For 8 crystals that contain bismuth, the density and volume per atom were calculated with PBEsol using the unnamed plane-wave code, and the results are given in the following table. The mean atomic mass given in the table was not a result of the calculations but followed from the chemical formula.

```
crystal,structure,mean atomic mass (u),density (g/cm³),volume per atom (Å³)
Mg3BiSb,Cm,80.7,5.03,26.7
KCaHfBiO6,F-43m,56.3,6.71,13.9
InBi,zinc blende,161.9,7.09,38.0
Bi2Te3,P-3m1,160.2,7.85,33.9
BiBrO,P4/nmm,101.6,8.01,21.1
BiTe,rock salt,168.3,8.53,32.8
Bi2SO2,Pnnm,96.4,9.21,17.4
LuBi,rock salt,192.0,11.06,28.8
```

The volume per atom and the mean atomic mass generally rose together: a larger volume per atom mostly went with a higher mean atomic mass. This tendency did not hold for InBi and LuBi. Although InBi had the larger volume per atom (38.0 Å³ against 28.8 Å³), its mean atomic mass of 161.9 u was lower than the 192.0 u of LuBi. The 3 crystals that contain oxygen had a mean volume per atom of 17.5 Å³, compared with 32.0 Å³ for the others.